Calculated values of change in volume per atom, substitution energy and maximum gap near the Fermi level across silicon-doped crystals

For 10 silicon-doped crystals, we calculated the change in volume per atom, substitution energy and maximum gap near the Fermi level with PBE, using the unnamed plane-wave code, and the results are collected in the table below.

```
crystal	crystal structure	defect	change in volume (%)	substitution energy (eV)	max. gap near the Fermi level (eV)
Li2GeO3	Cmc2_1	Si-doped, cell of 36 atoms	-1.353	-3.33	3.724
MgGeP2	Pna2_1	Si-doped, cell of 32 atoms	-0.772	-0.45	1.411
GaB5As6	Cm	Si-doped, cell of 36 atoms	-0.743	0.12	0.289
Ge3C5	P-43m	Si-doped, cell of 64 atoms	-0.461	-1.36	1.123
GaInP2	Pmn2_1	Si-doped, −2.25% biaxial strain in the (001) plane, cell of 32 atoms	-0.013	1.42	0.807
AlGa3O6	Cm	Si-doped, cell of 30 atoms	0.681	-0.67	2.408
BP	I-4m2	Si-doped, +1.5% biaxial strain in the (001) plane, cell of 32 atoms	1.308	2.10	1.045
NaSnP	Cmc2_1	Si-doped, +1% biaxial strain in the (10-10) plane, cell of 24 atoms	1.396	1.56	0.354
GaBO3	R-3c	Si-doped, cell of 40 atoms	3.400	2.59	3.366
Al3GaIn2N6	P3m1	Si-doped, cell of 36 atoms	4.461	4.60	0.404
```

The values of the substitution energy span from -3.33 eV, found for Si-doped Li2GeO3, to 4.60 eV, found for Si-doped Al3GaIn2N6. As a rule, though not without exceptions, a larger change in volume per atom goes along with a higher substitution energy in this set. The trend does not hold for Si-doped Ge3C5 and Si-doped MgGeP2. Although the change in volume per atom of Si-doped Ge3C5, -0.461 %, is larger than that of Si-doped MgGeP2, -0.772 %, its substitution energy is lower, at -1.36 eV against -0.45 eV. Of the entries, 3 crystals contain germanium, and their mean substitution energy is -1.71 eV, whereas the remaining crystals average 1.67 eV.

The defect energies are for neutral defects, where atoms are exchanged with the pure elements.